Below are defect formation energy, maximum shift of a host atom and maximum gap near the Fermi level of 6 germanium interstitials. We calculated them with VASP at the PBEsol level.

| crystal | crystal structure | defect | defect formation energy (eV) | max. shift of a host atom (Å) | max. gap near the Fermi level (eV) |
|---|---|---|---|---|---|
| Ge2SiN4 | Cc | Ge interstitial, cell of 29 atoms | 7.8 | 1.123 | 0.6 |
| Mg2TiGeO6 | R3 | Ge interstitial, cell of 41 atoms | 5.1 | 0.621 | 1.7 |
| Si3Ge3N8 | P-6 | Ge interstitial, cell of 29 atoms | 5.0 | 0.079 | 2.7 |
| Mg4SiGeO8 | P3m1 | Ge interstitial, cell of 29 atoms | 4.4 | 0.354 | 1.4 |
| MgGeN2 | R3m | Ge interstitial, cell of 29 atoms | 3.6 | 1.611 | 1.1 |
| In2SiGeO7 | Cm | Ge interstitial, cell of 34 atoms | 3.3 | 0.773 | 0.9 |

A larger maximum gap near the Fermi level mostly goes with a smaller maximum shift of a host atom here. Compare the Ge interstitial in Mg2TiGeO6 (maximum gap near the Fermi level 1.7 eV, maximum shift of a host atom 0.621 Å) with the Ge interstitial in Mg4SiGeO8 (maximum gap near the Fermi level 1.4 eV, maximum shift of a host atom 0.354 Å). Here the crystal with the larger maximum gap near the Fermi level has the larger maximum shift of a host atom. The Ge interstitial in Si3Ge3N8 has the largest maximum gap near the Fermi level here (2.7 eV). The Ge interstitial in Ge2SiN4 has the smallest (0.6 eV). No charged defects are considered. Each energy is for atoms exchanged with the pure elements.